The density, shear modulus and transverse speed of sound of crystals of space group C2/m

In this example, UPET and PET-MAD-S 1.6+D3(BJ) were used to calculate the density, shear modulus and transverse speed of sound for 11 crystals of space group C2/m, and the results are collected in the table below. Only the mean atomic mass is not calculated here. It is simply derived from the formula of each crystal.

```
crystal       density (g/cm³)  shear modulus (GPa)  transverse speed of sound (km/s)  mean atomic mass (u)
Li2ScBiS4                 4.3                   33                              2.79                 49.51
ZrHfSn2S8                 4.6                   28                              2.47                 63.63
Li2LaBiS4                 4.7                   23                              2.21                 61.25
ZrHfMo4O16                4.7                   28                              2.43                 41.34
Y2Sc5N7                   4.9                  151                              5.55                 35.76
Li2InBiS4                 4.9                   32                              2.56                 58.24
Sc5In2N7                  5.7                  137                              4.90                 39.46
Y2Sc2InN5                 5.9                  119                              4.52                 45.26
Cs2NbW2SbO12              6.3                   85                              3.68                 57.79
ScInN2                    6.6                  125                              4.35                 46.95
Al4RuOs                   8.1                  129                              3.99                 66.54
```

As a general pattern, the shear modulus tends to be higher where the transverse speed of sound is higher. Some crystals may not follow it. Not every pair follows it. Compare Y2Sc2InN5 and Al4RuOs: the transverse speed of sound of Y2Sc2InN5 is 4.52 km/s, that of Al4RuOs is 3.99 km/s, but for the shear modulus we find 119 GPa for Y2Sc2InN5 and 129 GPa for Al4RuOs, so the shear modulus of Y2Sc2InN5 is lower.